# Crystals that contain zinc, volumes per atom

Calculated values of the volumes per atom follow for 9 crystals that contain zinc. The method is PBE, and the program is VASP 6.6.1. Unlike the other columns, the mean atomic mass is fixed by the chemical formula. PBE tends to overestimate volumes slightly and therefore to underestimate densities slightly.

<table>
<tr><th>crystal</th><th>structure</th><th>volume per atom (Å³)</th><th>mean atomic mass (u)</th></tr>
<tr><td>ZnCl4</td><td>I-43m</td><td>28.1</td><td>41.44</td></tr>
<tr><td>ZnFe2</td><td>cubic Laves</td><td>12.7</td><td>59.02</td></tr>
<tr><td>Zn2H</td><td>I4_1/amd</td><td>12.3</td><td>43.92</td></tr>
<tr><td>ZnCu</td><td>Cmmm</td><td>13.1</td><td>64.46</td></tr>
<tr><td>Zn3GeN</td><td>P4mm</td><td>15.8</td><td>56.56</td></tr>
<tr><td>ZnBe2Te3</td><td>P3m1</td><td>24.9</td><td>77.70</td></tr>
<tr><td>ZnBe4Te</td><td>Cm</td><td>14.6</td><td>38.17</td></tr>
<tr><td>Zr2Zn2N</td><td>P-3m1</td><td>16.4</td><td>65.44</td></tr>
<tr><td>Zn3Se2S</td><td>Cm</td><td>22.5</td><td>64.36</td></tr>
</table>

Highest value of volume per atom: ZnCl4, 28.1 Å³. Lowest value: Zn2H, 12.3 Å³. The mean atomic mass does not follow the volume per atom in any evident way in this table.